# Calculated values of density, volume per atom and band gap across crystals of space group I-4m2 that contain phosphorus

Using PBE as implemented in Quantum ESPRESSO 7.5, we computed the density, volume per atom and band gap of 10 crystals of space group I-4m2 that contain phosphorus. The table below summarizes these values.

```
crystal    density (g/cm³)  volume per atom (Å³)  band gap (eV)
In5Sb3P2               5.2                  32.1           0.00
GaSb2As2P              4.8                  28.5           0.00
In5AsP4                4.8                  27.0           0.19
Ga3AsP2                4.4                  21.7           1.05
Al5AsP4                2.6                  21.4           1.53
Ga5AsP4                4.3                  21.3           1.24
Al2Ga3P5               3.3                  20.9           1.57
In2BP3                 4.4                  20.7           0.28
CaCoPdP2               5.7                  15.6           0.00
CaFeCoP2               5.1                  14.3           0.00
```

Going down the group in the series Al5AsP4 1.53 eV, Ga5AsP4 1.24 eV, In5AsP4 0.19 eV, each replacement lowers the band gap. Crystals with a higher density tend to have a smaller band gap. Compare Al2Ga3P5 with Al5AsP4. The density is higher for Al2Ga3P5 (3.3 g/cm³ against 2.6 g/cm³), but the band gap of Al2Ga3P5 is larger (1.57 eV against 1.53 eV). Of the entries, 4 crystals contain gallium, and their mean band gap is 0.97 eV, whereas the remaining crystals average 0.33 eV.